Calculated minimum direct gaps of crystals that contain nitrogen

Listed below are the minimum direct gaps of 18 crystals that contain nitrogen, as calculated with HSE03 in VASP. These calculations start from structures that had already been relaxed with r2SCAN. The column for mean atomic mass comes straight from the formula of each crystal, not from the calculations.

| crystal | structure | minimum direct gap (eV) | mean atomic mass (u) |
|---|---|---|---|
| Al3BN4 | Cm | 5.08 | 18 |
| AlN | P4_2/mnm | 5.00 | 20 |
| ScAl3N4 | Cm | 4.85 | 23 |
| HfGeN2O | Cc | 4.56 | 59 |
| GaAlN2 | P-4m2 | 3.95 | 31 |
| Al3InN4 | Cm | 3.28 | 31 |
| ScGaN2 | P3m1 | 3.21 | 36 |
| Ta3VN4O4 | Cm | 2.33 | 59 |
| Sc3AlN4 | C2/m | 2.22 | 27 |
| AlB2PN2 | P3m1 | 2.21 | 18 |
| Sc4AlN5 | Immm | 1.65 | 28 |
| YScN2 | C2/m | 1.46 | 40 |
| YSc4GaN6 | Cm | 1.36 | 35 |
| Al2PN | Cm | 1.32 | 25 |
| MgGeN2 | P3m1 | 1.23 | 31 |
| Sc3AlN4 | Pmmm | 1.15 | 27 |
| ScAlN2 | P4/nmm | 1.07 | 25 |
| InB2PN2 | P3m1 | 1.05 | 33 |

In this table, minimum direct gap and mean atomic mass show no clear relation. Of all entries, Al3BN4 has the largest minimum direct gap (5.08 eV) and InB2PN2 the smallest (1.05 eV).